### Density, lattice parameter c and lattice parameter b of crystals of space group Immm from calculation

The density, lattice parameter c and lattice parameter b in this table belong to 6 crystals of space group Immm and result from calculations with PBEsol+U in VASP 6.6.1.

<table>
<tr><th>crystal</th><th>density (g/cm³)</th><th>c (Å)</th><th>b (Å)</th></tr>
<tr><td>Mg2NiO3</td><td>4.7</td><td>8.827</td><td>4.1704</td></tr>
<tr><td>HfSi2GeO8</td><td>6.4</td><td>6.355</td><td>6.1841</td></tr>
<tr><td>HfTiSi2O8</td><td>5.9</td><td>6.426</td><td>6.2839</td></tr>
<tr><td>HfSi2SnO8</td><td>6.6</td><td>6.468</td><td>6.3323</td></tr>
<tr><td>ZrHfSi2O8</td><td>6.2</td><td>6.526</td><td>6.3493</td></tr>
<tr><td>HfVSn2O8</td><td>7.0</td><td>6.691</td><td>6.6696</td></tr>
</table>

As the lattice parameter b rises, the density tends to rise too. HfTiSi2O8 and HfSi2GeO8 go against the tendency. The lattice parameter b of HfTiSi2O8 is larger (6.2839 Å, compared with 6.1841 Å), and still its density is lower: 5.9 g/cm³ compared with 6.4 g/cm³.